For 8 crystals that contain selenium, the minimum direct gap and formation energy were calculated with PBE, using VASP, and the results are collected in the following table.

| crystal | structure | minimum direct gap (eV) | formation energy (eV/atom) |
|---|---|---|---|
| RbLiSe | half-Heusler | 2.13 | -0.8728 |
| Lu2MgSe4 | spinel | 1.47 | -1.6823 |
| AlGaSeO6 | P-42_1m | 0.53 | -1.5240 |
| Zn5HgSe3S3 | P3m1 | 0.74 | -0.6227 |
| Pb3TeSe2 | C2/c | 0.56 | -0.5043 |
| LiYTeSe | P3m1 | 1.85 | -1.4879 |
| Mg4Te3Se | P3m1 | 1.95 | -0.9558 |
| Cd2PbSe2S | I-4m2 | 1.10 | -0.5105 |

The minimum direct gap and the formation energy show no discernible correlation here. The minimum direct gap is largest for RbLiSe, at 2.13 eV, and smallest for AlGaSeO6, at 0.53 eV.

A calculation of this type says nothing about whether a given crystal can be made, and some of those listed here exist only on paper.